LDA calculations with GPAW were performed for 20 films with (11-20) faces, and the resulting surface energy, mean nearest-neighbour distance and work function are given in the table.

| crystal | crystal structure | film | surface energy (J/m²) | mean nearest-neighbour distance (Å) | work function (eV) |
|---|---|---|---|---|---|
| V2CO(11-20) | R-3m | 5.8 Å | 2.77 | 1.940 | 4.18 |
| ZrB2(11-20) | P6/mmm | 4.7 Å | 3.85 | 1.979 | 4.25 |
| Ge3C(11-20) | P3m1 | 5.4 Å | 0.62 | 2.069 | 4.55 |
| HfTaC2(11-20) | R-3m | 6.3 Å | 3.96 | 2.091 | 4.04 |
| TaN(11-20) | WC type | 8.7 Å | 3.65 | 2.126 | 4.66 |
| TaNbC2(11-20) | R-3m | 9.4 Å | 3.68 | 2.138 | 4.20 |
| Si2Ge5C(11-20) | P3m1 | 5.6 Å | 0.91 | 2.206 | 4.90 |
| BeGeAs2(11-20) | R3m | 5.7 Å | 0.96 | 2.255 | 5.52 |
| Co2NiGe2(11-20) | P3m1 | 5.7 Å | 1.85 | 2.317 | 5.08 |
| Y3C2Br(11-20) | P-3m1 | 5.4 Å | 1.84 | 2.411 | 3.13 |
| AlP(11-20) | NiAs type | 8.9 Å | 1.22 | 2.414 | 5.49 |
| ZnGaNiBi(11-20) | P3m1 | 6.1 Å | 0.90 | 2.418 | 4.72 |
| PtTe2(11-20) | CdI2 type | 10.1 Å | 0.98 | 2.581 | 5.03 |
| TaPbSe2(11-20) | P-6m2 | 6.8 Å | 1.08 | 2.605 | 4.48 |
| BaSi2(11-20) | P6/mmm | 4.1 Å | 0.74 | 2.668 | 3.52 |
| AgAu2Sn(11-20) | P-6m2 | 6.2 Å | 0.89 | 2.703 | 4.73 |
| Ag3Ge(11-20) | P-6m2 | 8.6 Å | 1.07 | 2.708 | 4.62 |
| SrLaGe4(11-20) | P6/mmm | 6.6 Å | 0.71 | 2.753 | 3.84 |
| AuSn(11-20) | NiAs type | 8.6 Å | 0.87 | 2.775 | 4.69 |
| TlPb(11-20) | R-3m | 6.9 Å | 0.48 | 3.191 | 4.05 |

The surface energy and the work function of the listed crystals do not appear to be correlated in any clear way.